Computed band gap, ionisation energy and electron affinity for films that contain boron

This table collects calculated band gap, ionisation energy and electron affinity for 8 films that contain boron, obtained with PBEsol in VASP. Structure relaxation had been done separately with PBE.

| crystal | crystal structure | film | band gap (eV) | ionisation energy (eV) | electron affinity (eV) |
|---|---|---|---|---|---|
| NbBO4(110) | I4_1/amd | 4.4 Å | 2.381 | 7.8 | 5.457 |
| Al3B2P5(100) | Imm2 | 3.6 Å | 1.403 | 5.7 | 4.253 |
| BP(11-20) | R-3m | 8.1 Å | 0.278 | 5.4 | 5.096 |
| LiBC5(010) | Amm2 | 11.5 Å | 0.235 | 5.3 | 5.017 |
| BAs(110) | zinc blende | 10.2 Å | 0.348 | 5.2 | 4.833 |
| B2SbAs(11-20) | P3m1 | 7.1 Å | 0.725 | 5.0 | 4.283 |
| B2Te5(100) | I4/m | 8.0 Å | 0.863 | 5.0 | 4.109 |
| B6As2PN3(10-10) | P31m | 8.9 Å | 0.301 | 4.5 | 4.236 |

- The values of electron affinity span from 5.457 eV for NbBO4(110) down to 4.109 eV for B2Te5(100).
- The electron affinity and the ionisation energy tend to rise together across the table.
- The tendency does not hold for LiBC5(010) and Al3B2P5(100). Although LiBC5(010) has a larger electron affinity, 5.017 eV against 4.253 eV, its ionisation energy of 5.3 eV is lower than the 5.7 eV of Al3B2P5(100).